# Films that contain selenium: minimum direct gap and ionisation energy

Here are 8 films that contain selenium, each with its minimum direct gap and ionisation energy. The numbers come from calculations with optB88-vdW, run in CP2K. The geometries used here were relaxed in advance with PBEsol.

| crystal | crystal structure | film | minimum direct gap (eV) | ionisation energy (eV) |
|---|---|---|---|---|
| Cd3Se2S(10-10) | P-3m1 | 6.8 Å | 0.5 | 4.4 |
| Ga2Se3(010) | Cc | 5.8 Å | 1.5 | 5.7 |
| TlBiTeSe(11-20) | R3m | 8.7 Å | 1.1 | 4.7 |
| K4SeC4S3N4(010) | – | 13 Å, Se at the surface | 4.0 | 6.0 |
| ZnCd4Se3S2(100) | Imm2 | 4.2 Å | 2.2 | 5.9 |
| Zn5SeS4(11-20) | R3m | 3.8 Å | 2.8 | 6.3 |
| PdSeS(010) | Pca2_1 | 5.7 Å | 1.0 | 5.4 |
| Zn5TeSe2S2(100) | Imm2 | 6.0 Å | 1.4 | 5.4 |

The minimum direct gap spans a range from 0.5 eV for Cd3Se2S(10-10) to 4.0 eV for K4SeC4S3N4(010). As a rule, the minimum direct gap is larger where the ionisation energy is higher. The tendency does not hold for Zn5SeS4(11-20) and K4SeC4S3N4(010). Of the two, Zn5SeS4(11-20) has the higher ionisation energy, at 6.3 eV compared with 6.0 eV. But its minimum direct gap of 2.8 eV is smaller than the 4.0 eV of K4SeC4S3N4(010).